Calculated outward shift of the neighbours, maximum shift of a host atom and defect formation energy of point defects in crystals that contain oxygen

The outward shift of the neighbours, maximum shift of a host atom and defect formation energy listed here for 11 point defects in crystals that contain oxygen are calculated values (MACE-MPA-0+D3(BJ), MACE).

```
crystal     crystal structure                                                                defect  mean outward shift of neighbours (Å)  max. shift of a host atom (Å)  defect formation energy (eV)
ZrGeO4                 I4_1/a                                          Zr vacancy, cell of 23 atoms                                 0.211                            0.5                        16.431
Mg5ZnO6                  P31m                            Mg vacancy (site 2 of 2), cell of 35 atoms                                 0.205                            0.4                         7.276
Ba6SiGeO10              I-42m                            O vacancy (next to 1 Si), cell of 35 atoms                                -0.130                            0.1                         6.150
GeSnO4                 Pmn2_1                                          Ge vacancy, cell of 23 atoms                                 0.113                            0.3                        10.864
SiGeO4                     Pc                                   Ge-on-Si antisite, cell of 24 atoms                                 0.124                            0.2                         3.495
MgZnO2                  P-3m1                            O vacancy (next to 6 Zn), cell of 47 atoms                                -0.102                            0.1                         4.838
ZrHfO4                   P2_1                                   Hf-on-Zr antisite, cell of 24 atoms                                -0.021                            0.0                        -0.636
NbI2O                      C2                                           O vacancy, cell of 31 atoms                                 0.138                            0.2                         4.897
MgZn3O4                  Pmm2   Mg vacancy, −1% biaxial strain in the (001) plane, cell of 31 atoms                                 0.130                            0.2                         7.222
ScNbPb2O6                Amm2                            O vacancy (next to 2 Sc), cell of 29 atoms                                 0.155                            0.4                         4.611
La2SeO2                  C2/m  O vacancy, +1% biaxial strain in the (10-10) plane, cell of 29 atoms                                 0.148                            0.2                         6.593
```

On the whole, the maximum shift of a host atom is larger for crystals whose outward shift of the neighbours is larger. The tendency fails for the O vacancy in NbI2O compared with the Ge vacancy in GeSnO4. Its outward shift of the neighbours is larger (0.138 Å against 0.113 Å), but its maximum shift of a host atom is smaller (0.2 Å against 0.3 Å). No crystal in the table exceeds the Zr vacancy in ZrGeO4 in outward shift of the neighbours (0.211 Å), and none falls below the O vacancy in Ba6SiGeO10 (-0.130 Å).

Reference for defect energies: neutral defects, atoms exchanged with the pure elements.